The table lists the work function and density of states near the Fermi level of 6 films that contain aluminium, calculated with rSCAN in GPAW. A prior PBE relaxation fixes the structures used here.

| crystal | crystal structure | film | work function (eV) | DOS within 0.2 eV of the Fermi level (states/eV per atom) |
|---|---|---|---|---|
| Al2Pt(110) | antifluorite | 12.6 Å | 4.633 | 0.41 |
| Ti3Al2Ga(001) | – | 14 Å, Al at the surface | 4.539 | 0.97 |
| TaAl3(100) | I4/mmm | 9.7 Å | 4.489 | 0.41 |
| Ti3AlGaSn(001) | – | 14 Å, Sn at the surface | 4.376 | 0.77 |
| Zn2Al5(001) | C2/m | 8.3 Å | 4.300 | 0.33 |
| AlCu(11-20) | WC type | 9.8 Å | 4.135 | 0.28 |

In general, where the density of states near the Fermi level is higher, the work function is larger too. Compare Ti3AlGaSn(001) and Al2Pt(110). The density of states near the Fermi level of Ti3AlGaSn(001) is higher, 0.77 states/eV per atom against 0.41 states/eV per atom, yet its work function of 4.376 eV is smaller than the 4.633 eV of Al2Pt(110). The work function ranges from 4.135 eV for AlCu(11-20) up to 4.633 eV for Al2Pt(110).